Crystals that contain ruthenium: minimum direct gaps

For 6 crystals that contain ruthenium, the minimum direct gaps were calculated with HSE06 in the unnamed code and are given in the table. Relaxation of the crystal structures had been carried out with r2SCAN in advance. Values of the mean atomic mass derive from the formula rather than from the calculations.

```
crystal	mean atomic mass (u)	minimum direct gap (eV)
In3Ru (P4_2/mnm)	111.38	1.1
V2Ru3Ge2 (R3m)	78.62	1.5
RuPSe (P2_1/c)	70.34	1.5
TiRu2Si (Heusler)	69.52	1.2
Al2Ru (Fddd)	51.68	1.7
RuP3 (P-1)	48.50	2.1
```

Among the crystals listed, the minimum direct gap is largest for RuP3 at 2.1 eV and smallest for In3Ru at 1.1 eV. Crystals with a higher mean atomic mass tend to have a smaller minimum direct gap. V2Ru3Ge2 does not follow this tendency. Compared with TiRu2Si, it has the higher mean atomic mass (78.62 u against 69.52 u), but the larger minimum direct gap (1.5 eV against 1.2 eV).